Films with (11-20) faces that contain oxygen: surface energy, ionisation energy, electron affinity and band gap

Set: 11 films with (11-20) faces that contain oxygen. Quantities: surface energy, ionisation energy, electron affinity and band gap. Source: PBEsol calculations in VASP.

```
crystal,crystal structure,film,surface energy (J/m²),ionisation energy (eV),electron affinity (eV),band gap (eV)
MgTiBi2O6(11-20),R-3,5.6 Å,0.46,5.30,2.20,3.1
InAgGe2O6(11-20),R-3,5.2 Å,0.53,5.71,4.84,0.9
SrAs2O6(11-20),P-31m,4.9 Å,0.75,6.61,3.46,3.2
CdO(11-20),wurtzite,5.5 Å,0.87,5.85,4.97,0.9
AlInCu2O4(11-20),R-3m,7.7 Å,0.87,4.56,4.26,0.3
La2SO2(11-20),P-3m1,4.0 Å,0.88,4.61,1.76,2.8
GaBiO3(11-20),R3c,11.0 Å,1.03,6.51,4.12,2.4
ScInO3(11-20),R3m,3.4 Å,1.06,5.74,3.60,2.1
SrBiSbO6(11-20),P312,8.2 Å,1.16,6.91,5.92,1.0
MgZnO2(11-20),R3m,9.7 Å,1.24,5.56,3.69,1.9
HfCdO3(11-20),R3c,8.3 Å,1.32,6.32,4.12,2.2
```

A larger band gap usually goes with a smaller electron affinity in this table. Not all pairs follow the trend. SrBiSbO6(11-20) has a larger band gap than AlInCu2O4(11-20) (1.0 eV vs. 0.3 eV). Its electron affinity is larger, though: 5.92 eV vs. 4.26 eV. Among the 3 crystals that contain indium, the mean band gap is 1.1 eV. Among the others it is 2.2 eV. The band gap spans from 0.3 eV for AlInCu2O4(11-20) to 3.2 eV for SrAs2O6(11-20).